### Crystals of space group Amm2 that contain oxygen: volume per atom, density, band gap and formation energy

Table contents: volume per atom, density, band gap and formation energy of 8 crystals of space group Amm2 that contain oxygen, from PBEsol calculations performed with VASP 6.6.1.

| crystal | volume per atom (Å³) | density (g/cm³) | band gap (eV) | formation energy (eV/atom) |
|---|---|---|---|---|
| Zr2TlSbO6 | 14.3 | 7.00 | 2.64 | -2.4955 |
| HfSnPb2O6 | 13.9 | 9.67 | 2.33 | -2.0805 |
| W3TeO12 | 13.8 | 6.57 | 1.36 | -1.8688 |
| RbNbO3 | 13.4 | 5.59 | 2.14 | -2.5797 |
| KNb2BiO6 | 13.2 | 6.69 | 0.00 | -2.2299 |
| BaSrRu2O6 | 12.5 | 6.95 | 0.00 | -1.8151 |
| KYTi2O6 | 11.6 | 4.57 | 2.14 | -3.1224 |
| ZrHf6TiO16 | 10.8 | 9.42 | 3.30 | -3.5563 |

A larger band gap is mostly accompanied by a lower formation energy. For Zr2TlSbO6 and KYTi2O6 the trend does not hold: Zr2TlSbO6 has the larger band gap (2.64 eV, 2.14 eV for KYTi2O6), and its formation energy of -2.4955 eV/atom is higher than the -3.1224 eV/atom of KYTi2O6.

Whether each of these crystals can be made is not addressed by calculations of this kind, and some exist only in computation.